## Densities of states near the Fermi level for crystals of two elements

The table below gives calculated densities of states near the Fermi level for 16 crystals of two elements, obtained with TPSS as implemented in VASP 6.6.1. Geometry relaxation was done separately with PBE, and the resulting structures were used as they stood. The mean atomic mass is not a calculated result. It follows directly from the chemical formula.

```
crystal    structure  DOS within 0.2 eV of the Fermi level (states/eV per atom)  mean atomic mass (u)
MoGe           P2_13                                                      0.743                 84.29
WN              C2/m                                                      0.171                 98.92
Zr2Ni         I4/mcm                                                      1.078                 80.38
ReMo            P3m1                                                      1.114                141.08
WO2         P4_2/mnm                                                      0.258                 71.95
NiCu7           Cmmm                                                      0.374                 62.94
LaPt5         P6/mmm                                                      0.716                185.72
Ti4H5          P-42m                                                      0.560                 21.83
Pt2Bi         P4/nmm                                                      0.495                199.71
Pt2Sb         P4/nmm                                                      0.468                170.64
ZrTe            Pnma                                                      0.401                109.41
Li2Bi    cubic Laves                                                      0.520                 74.29
Cd2Bi    cubic Laves                                                      0.469                144.60
Ag4Pd           Ccce                                                      0.286                107.58
NbN          WC type                                                      0.102                 53.46
RhRu            P2/m                                                      1.114                101.99
```

The mean atomic mass of a crystal here gives little indication of its density of states near the Fermi level.